The values in this table are band gaps for 16 crystals that contain oxygen, calculated in ABINIT at the WC level. All structures used here come from an earlier relaxation with r2SCAN. Keep in mind that the average atomic mass is simply worked out from the formula and involves no calculation of the crystal.

| crystal | band gap (eV) | mean atomic mass (u) |
|---|---|---|
| BaAlBO3F2 (P-62c) | 6.292 | 32.6 |
| LuBO3 (R-3c) | 4.979 | 46.8 |
| SrHfO3 (I4/mcm) | 4.080 | 62.8 |
| HfSiO4 (P-42_1m) | 3.068 | 45.1 |
| Ta2O5 (Pbam) | 3.031 | 63.1 |
| MgWPb2O6 (Fm-3m) | 2.407 | 71.9 |
| TiO2 (Pbca) | 2.245 | 26.6 |
| Na4PbO3 (Cc) | 2.143 | 43.4 |
| BaSrTi2O6 (P4/mmm) | 1.799 | 41.7 |
| Ta2MoO8 (Cmm2) | 1.319 | 53.3 |
| V2MoO8 (Cmm2) | 0.779 | 29.6 |
| WMoO6 (P4mm) | 0.169 | 47.0 |
| Ba3MgO (Pm-3m) | 0.000 | 90.5 |
| TiVO4 (P2_1/c) | 0.000 | 27.1 |
| RuO2 (rutile) | 0.000 | 44.4 |
| BaSrNb2O6 (P4/mmm) | 0.000 | 50.7 |

For these crystals, knowing the mean atomic mass does not help much in guessing the band gap. Compare LuBO3 with WMoO6: the mean atomic mass is 46.8 u versus 47.0 u, nearly equal, but the band gap is 4.979 eV versus 0.169 eV. One thing to be aware of is that WC band gaps are usually smaller than measured band gaps.